The table lists density, minimum direct gap and formation energy for 12 crystals of space group Cmcm that contain oxygen. All values are calculated with LDA in SIESTA.

```
crystal  density (g/cm³)  minimum direct gap (eV)  formation energy (eV/atom)
Pb2O3             10.305                      0.9                     -1.2220
Sn2O3              6.912                      1.4                     -1.6554
CaSO4              3.146                      6.7                     -2.5366
CuAgO              8.292                      1.0                     -0.3564
CaPtO3             8.558                      1.2                     -2.0873
LiCuO              4.017                      1.2                     -1.2275
Pb3SeO6            7.229                      1.2                     -1.0297
BaSO4              4.051                      5.7                     -2.5298
CdSO4              4.931                      3.8                     -1.5920
Pb3SO6             7.260                      2.3                     -1.5277
WO3                7.062                      1.0                     -2.5328
BaZnSO             5.641                      2.5                     -2.1400
```

Crystals with a larger minimum direct gap mostly have a lower density. Against the trend, Pb3SO6 has a larger minimum direct gap than LiCuO, 2.3 eV against 1.2 eV, while its density of 7.260 g/cm³ is higher than the 4.017 g/cm³ of LiCuO. Density ranges from 3.146 g/cm³ for CaSO4 to 10.305 g/cm³ for Pb2O3.